### Fermi velocity and density of states near the Fermi level, crystals of three elements

This table gives 11 crystals of three elements with their Fermi velocity and density of states near the Fermi level, calculated in GPAW 26.7.0 with r2SCAN+D3(BJ). Structures were relaxed beforehand with PBEsol. The mean atomic mass is fixed by the formula and is not a result of the runs.

```
crystal            mean Fermi velocity (×10⁵ m/s)  DOS within 0.2 eV of the Fermi level (states/eV per atom)  mean atomic mass (u)
Li2AuSn (F-43m)                            11.025                                                        0.2                 82.39
Li2AuGe (F-43m)                            10.127                                                        0.2                 70.87
Li2AgSn (F-43m)                            10.560                                                        0.3                 60.12
Li2GaAu (F-43m)                            10.986                                                        0.3                 70.14
CuAuSn2 (P-3m1)                            12.082                                                        0.3                124.48
Li2CuBi (Heusler)                           7.263                                                        0.3                 71.60
AlSbP2 (P-4m2)                              5.262                                                        0.3                 52.67
Zn2HgSn (F-43m)                            11.762                                                        0.4                112.52
CuAgN (P-6m2)                               5.492                                                        0.4                 61.81
InCuSn (I4mm)                              11.501                                                        0.4                 99.03
CdSnAs2 (R-3m)                              7.689                                                        0.5                 95.24
```

On the whole, mean atomic mass follows Fermi velocity: the higher the Fermi velocity, the higher the mean atomic mass, with exceptions. Li2AgSn and Li2CuBi go against this: Li2AgSn has the higher Fermi velocity (10.560 ×10⁵ m/s against 7.263 ×10⁵ m/s) but the lower mean atomic mass (60.12 u against 71.60 u). Fermi velocity averages 10.770 ×10⁵ m/s over the 6 crystals that contain tin and 7.826 ×10⁵ m/s over the remaining ones.